### Computed elastic constant C12 and maximum zone-centre phonon frequency without LO shift of crystals that contain nitrogen

Computed values of the elastic constant C12 and maximum zone-centre phonon frequency without LO shift are given for 9 crystals that contain nitrogen. We used PBEsol within the unnamed code.

```
crystal,C12 (GPa),"max. phonon at Γ, no LO shift (cm⁻¹)"
HfGeN2 (R3m),131.72,655
Ta2Nb2CN3 (P3m1),220.93,647
TaVN2 (P-6),233.25,737
NbVN2 (P-6),220.90,664
GdYN2 (P-6m2),143.73,421
Ta2Nb3CN4 (I4/mmm),349.39,705
ZrCrN2 (P-3m1),93.94,569
YScInN3 (P3m1),112.15,587
Y2InN3 (P-3m1),105.81,561
```

Among these crystals, the maximum zone-centre phonon frequency without LO shift is highest for TaVN2 (737 cm⁻¹). It is lowest for GdYN2 (421 cm⁻¹). We observe a positive trend between the maximum zone-centre phonon frequency without LO shift and the elastic constant C12. Exceptions may occur. The trend does not hold for ZrCrN2 and GdYN2. ZrCrN2 has a maximum zone-centre phonon frequency without LO shift of 569 cm⁻¹, which is higher than the 421 cm⁻¹ of GdYN2. Its elastic constant C12 of 93.94 GPa is still lower than the 143.73 GPa of GdYN2. For the 3 crystals that contain yttrium, the maximum zone-centre phonon frequency without LO shift averages 523 cm⁻¹. For the others, it averages 663 cm⁻¹.